Crystals of space group P2_1/m: mean nearest-neighbour distance, formation energy and density from calculation

For each of 15 crystals of space group P2_1/m, the following table gives the mean nearest-neighbour distance, formation energy and density as calculated with PET-MAD-S 1.6 in UPET.

| crystal | mean nearest-neighbour distance (Å) | formation energy (eV/atom) | density (g/cm³) |
|---|---|---|---|
| SiGe2P4 | 2.28 | 0.1885 | 3.067 |
| Si2GeN4 | 1.74 | −0.9310 | 3.988 |
| Al6Se7 | 2.52 | −0.7409 | 4.283 |
| TiVSi4 | 2.46 | −0.4294 | 4.372 |
| ZrTiSi2 | 2.53 | −0.8657 | 4.965 |
| NbMoS3 | 2.43 | −1.0830 | 5.434 |
| LaAsSe3 | 2.53 | −1.2256 | 5.794 |
| SiSn2Pb | 2.64 | 0.1882 | 5.992 |
| CaPbF4 | 2.34 | −3.3923 | 6.246 |
| Zr2TiN3 | 2.20 | −1.9360 | 6.660 |
| Nb2Se3 | 2.58 | −1.0030 | 6.724 |
| NbBiTe4 | 2.86 | −0.2454 | 7.086 |
| TiMo | 2.65 | −0.1268 | 7.434 |
| ZrRuSi | 2.54 | −0.9425 | 7.610 |
| CuPd2Sn | 2.64 | −0.3330 | 10.582 |

Crystals with a larger mean nearest-neighbour distance tend to have a higher density as well. This does not hold for Al6Se7 compared with Zr2TiN3. With a larger mean nearest-neighbour distance, 2.52 Å versus 2.20 Å, Al6Se7 nonetheless has a lower density, 4.283 g/cm³ versus 6.660 g/cm³. Splitting the table into the 6 crystals that contain silicon and the rest gives mean values of density of 4.999 g/cm³ and 6.694 g/cm³, respectively.